We ran MACE-MPA-0 calculations in MACE 0.3.16 on 19 crystals that contain zirconium, and the table shows the resulting mean nearest-neighbour distance and formation energy. The mean atomic mass is not a result of the calculations but follows directly from the chemical formula.

<table>
<tr><th>crystal</th><th>structure</th><th>mean atomic mass (u)</th><th>mean nearest-neighbour distance (Å)</th><th>formation energy (eV/atom)</th></tr>
<tr><td>ZrSe</td><td>NiAs type</td><td>85.1</td><td>2.75</td><td>-1.2808</td></tr>
<tr><td>Zr2NiPt</td><td>P2_1/m</td><td>109.1</td><td>2.72</td><td>-0.7506</td></tr>
<tr><td>ZrHfSe4</td><td>R-3m</td><td>97.6</td><td>2.71</td><td>-1.0858</td></tr>
<tr><td>BaZrAl4Au4</td><td>P4mm</td><td>112.4</td><td>2.69</td><td>-0.5126</td></tr>
<tr><td>Ba3Zr3In2C2</td><td>P-4m2</td><td>93.9</td><td>2.67</td><td>0.1118</td></tr>
<tr><td>Zr4HfTi3Si8</td><td>Pm</td><td>57.0</td><td>2.54</td><td>-0.8488</td></tr>
<tr><td>ZrAu4S4</td><td>I-42m</td><td>111.9</td><td>2.53</td><td>-0.2966</td></tr>
<tr><td>ZrHf2SiS8</td><td>Cm</td><td>61.1</td><td>2.37</td><td>-1.1192</td></tr>
<tr><td>Cs3Zr3CuAu2N6</td><td>C222</td><td>80.9</td><td>2.35</td><td>-0.3382</td></tr>
<tr><td>Zr3Hf2N5</td><td>I4/mmm</td><td>70.1</td><td>2.27</td><td>-1.7729</td></tr>
<tr><td>ZrHfTi2N4</td><td>Pmm2</td><td>52.7</td><td>2.18</td><td>-1.6876</td></tr>
<tr><td>ZrCo3B2</td><td>P6/mmm</td><td>48.3</td><td>2.18</td><td>-0.5694</td></tr>
<tr><td>ZrTiN2</td><td>C2/m</td><td>41.8</td><td>2.17</td><td>-1.6986</td></tr>
<tr><td>ZrTiCd2O6</td><td>P4/mmm</td><td>46.0</td><td>2.12</td><td>-2.2233</td></tr>
<tr><td>ZrHfTi2Cr2N6</td><td>C2</td><td>46.1</td><td>2.09</td><td>-1.2875</td></tr>
<tr><td>ZrSnO4</td><td>Pc</td><td>45.7</td><td>2.06</td><td>-2.6295</td></tr>
<tr><td>Zr2HfTaO8</td><td>I-42m</td><td>55.8</td><td>2.04</td><td>-3.3570</td></tr>
<tr><td>Zr6NbGeO16</td><td>C2</td><td>40.4</td><td>1.99</td><td>-3.2159</td></tr>
<tr><td>ZrHfGe2O8</td><td>P2</td><td>45.2</td><td>1.93</td><td>-2.6194</td></tr>
</table>

Crystals with a higher formation energy mostly have a larger mean nearest-neighbour distance as well, although the trend is not strict. The tendency does not hold for Cs3Zr3CuAu2N6 and ZrSe. Although the formation energy of Cs3Zr3CuAu2N6 is higher (-0.3382 eV/atom against -1.2808 eV/atom), its mean nearest-neighbour distance is smaller than that of ZrSe (2.35 Å against 2.75 Å). Taken as a group, the 5 crystals that contain oxygen have a mean formation energy of -2.8090 eV/atom, the others one of -0.9383 eV/atom.